**Results for crystals that contain sulfur, elastic constant C44, elastic constant C33, elastic constant C13 and formation energy**

Below are elastic constant C44, elastic constant C33, elastic constant C13 and formation energy for 10 crystals that contain sulfur. Every value comes from PET-OMat-S calculations done in UPET 0.3.1.

| crystal | structure | C44 (GPa) | C33 (GPa) | C13 (GPa) | formation energy (eV/atom) |
|---|---|---|---|---|---|
| Mg3Se2S | I-4m2 | 23 | 60.26 | 41.4 | -1.3007 |
| Mg4CdS5 | P3m1 | 18 | 83.19 | 37.9 | -1.2686 |
| Nb2GaAsS4 | P-3m1 | 1 | 161.51 | 28.2 | -0.7137 |
| ZnAlAsS | R3m | 32 | 131.87 | 33.3 | -0.6510 |
| ZnCuS2 | P3m1 | 18 | 135.74 | 48.3 | -0.4616 |
| Ti2Ni3S2 | R-3m | 59 | 259.28 | 102.0 | -0.4514 |
| Sn5TeSe2S2 | R-3m | 39 | 62.51 | 40.0 | -0.3950 |
| CdHg4S5 | P3m1 | 14 | 84.32 | 35.5 | -0.2279 |
| Cu6TeS5 | P3m1 | 13 | 125.41 | 65.9 | -0.1524 |
| Hg8Te3SeS4 | P3m1 | 11 | 69.14 | 28.1 | -0.1164 |

At the top of the range sits Hg8Te3SeS4, with a formation energy of -0.1164 eV/atom. Mg3Se2S is at the bottom with -1.3007 eV/atom. Knowing the formation energy of a crystal here says little about its elastic constant C44. Those that contain tellurium, 3 in number, average a formation energy of -0.2213 eV/atom. For the other crystals the mean is -0.7250 eV/atom.

Calculations of this type leave open whether all these crystals can be made, and a number of them exist only on paper.